### The outward shift of the neighbours and density of states near the Fermi level of point defects in crystals that contain zirconium

The outward shift of the neighbours and density of states near the Fermi level of 11 point defects in crystals that contain zirconium were calculated with PBEsol by means of VASP. The values are reported in the table below.

<table>
<tr><th>crystal</th><th>crystal structure</th><th>defect</th><th>mean outward shift of neighbours (Å)</th><th>DOS within 0.4 eV of the Fermi level (states/eV per atom)</th></tr>
<tr><td>ZrCo2</td><td>cubic Laves</td><td>Co vacancy, cell of 23 atoms</td><td>0.002</td><td>1.28</td></tr>
<tr><td>Zr6Al16Co7</td><td>Fm-3m</td><td>Co vacancy (site 1 of 2), cell of 28 atoms</td><td>0.011</td><td>0.73</td></tr>
<tr><td>ZrTiPTe2</td><td>–</td><td>Te vacancy (next to 3 Ti), sheet, cell of 34 atoms</td><td>0.178</td><td>0.48</td></tr>
<tr><td>ZrP</td><td>rock salt</td><td>P vacancy, cell of 31 atoms</td><td>0.121</td><td>0.47</td></tr>
<tr><td>Zr3Ta3Al2C4</td><td>P-3m1</td><td>Ta vacancy (6-fold site), cell of 35 atoms</td><td>0.091</td><td>0.38</td></tr>
<tr><td>ZrNbCN</td><td>P4/mmm</td><td>Zr vacancy, +3.6% biaxial strain in the (001) plane, cell of 31 atoms</td><td>0.028</td><td>0.36</td></tr>
<tr><td>Zr3HfTi2N6</td><td>P-3m1</td><td>Zr vacancy (site 1 of 2), cell of 47 atoms</td><td>0.053</td><td>0.33</td></tr>
<tr><td>ZrMoN2</td><td>P-6m2</td><td>N vacancy, cell of 35 atoms</td><td>0.007</td><td>0.32</td></tr>
<tr><td>ZrCuSiAs</td><td>P4/nmm</td><td>As-on-Cu antisite, cell of 32 atoms</td><td>0.100</td><td>0.29</td></tr>
<tr><td>ZrTa7C8</td><td>I4/mmm</td><td>Ta vacancy (site 3 of 3), cell of 31 atoms</td><td>0.048</td><td>0.26</td></tr>
<tr><td>ScZr2CN2</td><td>P3m1</td><td>C vacancy, cell of 23 atoms</td><td>0.084</td><td>0.25</td></tr>
</table>

The values of the outward shift of the neighbours are scattered without apparent order when they are set against the density of states near the Fermi level.